Results for films that contain phosphorus: band gap and mean nearest-neighbour distance

The table below lists the band gap and mean nearest-neighbour distance of 12 films that contain phosphorus. I calculated all values with PBEsol in GPAW.

| crystal | crystal structure | film | band gap (eV) | mean nearest-neighbour distance (Å) |
|---|---|---|---|---|
| SrSnP(100) | P4/nmm | 10.8 Å | 0.000 | 2.6319 |
| BiP(11-20) | R3m | 10.2 Å | 0.251 | 2.6314 |
| Ta3SbAs2P3(100) | – | 12 Å, Sb at the surface | 0.000 | 2.5598 |
| TaNbP2(010) | Pc | 14.1 Å | 0.000 | 2.4753 |
| TaNb3AsP3(010) | Cm | 8.4 Å | 0.000 | 2.4695 |
| As3P(10-11) | R-3m | 10.8 Å | 0.000 | 2.4021 |
| Al2AsP(11-20) | R3m | 9.9 Å | 0.780 | 2.3714 |
| NbMnP(010) | Pnma | 7.1 Å | 0.000 | 2.3711 |
| AlP(11-20) | wurtzite | 5.8 Å | 1.232 | 2.3343 |
| BP(110) | zinc blende | 19.2 Å | 0.268 | 1.9418 |
| TaPO5(100) | P4/nmm | 9.7 Å | 2.489 | 1.6320 |
| AlPO4(001) | P2_1 | 4.5 Å | 5.672 | 1.5778 |

The mean nearest-neighbour distance is largest for SrSnP(100), with 2.6319 Å, and smallest for AlPO4(001), with 1.5778 Å. The band gap and the mean nearest-neighbour distance tend to move in opposite directions: where the band gap is larger, the mean nearest-neighbour distance is mostly smaller. One counterexample is BiP(11-20) compared with As3P(10-11). Its band gap is larger (0.251 eV versus 0.000 eV), while its mean nearest-neighbour distance is larger (2.6314 Å versus 2.4021 Å).